## Calculated minimum direct gaps of crystals of three elements

For 10 crystals of three elements, the minimum direct gaps were calculated with r2SCAN+rVV10 in the unnamed plane-wave code and are given in the table. Relaxation of the structures was done first, with PBE+D3(BJ). Unlike the other columns, the mean atomic mass needs no calculation beyond the formula.

```
crystal,minimum direct gap (eV),mean atomic mass (u)
Bi2SeO5 (Aem2),3.259,72.12
AlBN2 (Amm2),3.037,16.45
CaCdI4 (P2/m),2.843,110.01
Bi2I5Br (Cm),2.525,141.55
WMoS4 (C2/m),1.690,68.01
WTeS (Cm),1.505,114.50
HfPt2S6 (C2/m),1.258,84.56
Zn3Pb5O8 (P4mm),1.199,85.01
TiBiO3 (R-3),1.101,60.97
W4Te3Se5 (Cm),0.966,126.08
```

The largest minimum direct gap in the table belongs to Bi2SeO5 (3.259 eV), the smallest to W4Te3Se5 (0.966 eV). No clear link between minimum direct gap and mean atomic mass appears here.